Calculated mean nearest-neighbour distance and formation energy of crystals of three elements

The values in the table are not measured but calculated: mean nearest-neighbour distance and formation energy for 15 crystals of three elements, obtained with MACE-MPA-0 in MACE. Keep in mind that the mean atomic mass needs no calculation of this kind, since the formula alone fixes it.

| crystal | mean nearest-neighbour distance (Å) | formation energy (eV/atom) | mean atomic mass (u) |
|---|---|---|---|
| ZrTiN2 (C2/m) | 2.166 | -1.699 | 41.8 |
| LiTaO3 (P4/mbm) | 2.071 | -2.786 | 47.2 |
| Ga6P5N (P31m) | 2.216 | -0.364 | 48.9 |
| CdTeO4 (Pmn2_1) | 1.915 | -1.066 | 50.7 |
| Y4P2O3 (P-6m2) | 2.440 | -2.444 | 51.7 |
| HfNbO4 (P2_1) | 2.077 | -3.098 | 55.9 |
| ZrNbSi2 (Pmmm) | 2.664 | -0.423 | 60.1 |
| GaAlAs2 (Pmc2_1) | 2.479 | -0.420 | 61.6 |
| AlCuSe2 (R3m) | 2.382 | -0.556 | 62.1 |
| CoAuSi2 (Pmn2_1) | 2.354 | -0.139 | 78.0 |
| Ga2Cu3Ag3 (P-6m2) | 2.722 | 0.015 | 81.7 |
| Ta2NbN3 (R32) | 2.224 | -1.094 | 82.8 |
| BaPtSi3 (I4mm) | 2.660 | -0.602 | 83.3 |
| Ta3SnS6 (P6_3/mcm) | 2.527 | -1.027 | 85.4 |
| In6GeS (P-6m2) | 2.725 | 0.062 | 99.2 |

Crystals with a higher mean atomic mass mostly have a larger mean nearest-neighbour distance as well. A case that runs against it is Ta2NbN3, whose mean atomic mass of 82.8 u exceeds the 60.1 u of ZrNbSi2, while its mean nearest-neighbour distance of 2.224 Å is smaller than the value for ZrNbSi2, 2.664 Å.